Substitution energy, change in volume per atom and distance to the site's neighbours in a set of point defects in crystals that contain gallium

Here are substitution energy, change in volume per atom and distance to the site's neighbours for 11 point defects in crystals that contain gallium. Every value was calculated with PBE, using VASP 6.6.1.

| crystal | crystal structure | defect | substitution energy (eV) | change in volume (%) | mean distance to neighbours (Å) |
|---|---|---|---|---|---|
| Al5Ga2InN8 | P-42m | Sn-doped, cell of 32 atoms | 4.895 | 3.59 | 2.0915 |
| Sc3GaN4 | R-3m | Hg-doped, cell of 32 atoms | 4.486 | 2.76 | 2.3444 |
| GaInO3 | R-3 | Cd-doped, cell of 40 atoms | 3.808 | 2.22 | 2.2524 |
| GaNi | CsCl type | In-doped, cell of 32 atoms | 0.809 | 1.77 | 2.6378 |
| Al3GaO6 | R3 | Zn-doped, cell of 40 atoms | 6.023 | 1.52 | 2.0758 |
| GaAlN2 | Pmc2_1 | Mg-doped, cell of 32 atoms | 3.117 | 1.46 | 2.0555 |
| AlGa2SbP2 | P3m1 | S-doped, cell of 24 atoms | 0.167 | 1.35 | 2.5486 |
| GaAl3N4 | Pm | C-doped, cell of 32 atoms | 4.380 | 1.06 | 1.9775 |
| GaIn3As2P2 | P-4m2 | Ge-doped, cell of 32 atoms | 1.008 | 0.81 | 2.5606 |
| Ga3Sb2P | P3m1 | S-doped, cell of 36 atoms | 0.020 | 0.71 | 2.6242 |
| AlGaIn2N4 | I-4 | Si-doped, cell of 32 atoms | −0.965 | −0.79 | 1.7958 |

In general, a larger change in volume per atom comes with a higher substitution energy in this table. Against the tendency, In-doped GaNi and C-doped GaAl3N4 stand the other way round in substitution energy: In-doped GaNi has the larger change in volume per atom (1.77 % vs. 1.06 %), but a substitution energy of 0.809 eV, which is lower than 4.380 eV.

For the 3 entries that contain phosphorus, the mean substitution energy comes to 0.398 eV. The remaining crystals average 3.319 eV. The highest substitution energy in the table belongs to Zn-doped Al3GaO6 at 6.023 eV, and the lowest to Si-doped AlGaIn2N4 at −0.965 eV. Each defect is neutral, and the energies assume atoms are exchanged with the pure elements.